Volume per atom, formation energy, density and band gap of 9 crystals that contain sodium, from r2SCAN calculations in VASP.

```
crystal     structure  volume per atom (Å³)  formation energy (eV/atom)  density (g/cm³)  band gap (eV)
Na3TlF6         Fm-3m                  15.8                     −2.4705             4.08           4.17
NaScS2           R-3m                  20.1                     −2.0338             2.73           2.06
Na2BH4ClO4     P4/nmm                  10.3                     −1.7192             2.15           5.55
K3NaTe2O6         P-3                  18.3                     −1.6575             3.72           3.94
NaAs3H2O9         P-1                  11.6                     −1.3787             3.77           3.65
Rb5NaSe3        P-62m                  41.0                     −1.1141             3.09           1.52
NaInS2          I-42d                  26.4                     −1.0757             3.17           2.54
K5NaTe3         P-62m                  43.9                     −1.0437             2.52           1.55
Na2AlIn         F-43m                  22.3                     −0.0846             3.49           0.00
```

On the whole, the larger the band gap, the smaller the volume per atom. An exception is K5NaTe3: its band gap is larger than that of Na2AlIn (1.55 eV against 0.00 eV), yet its volume per atom is larger (43.9 Å³ against 22.3 Å³).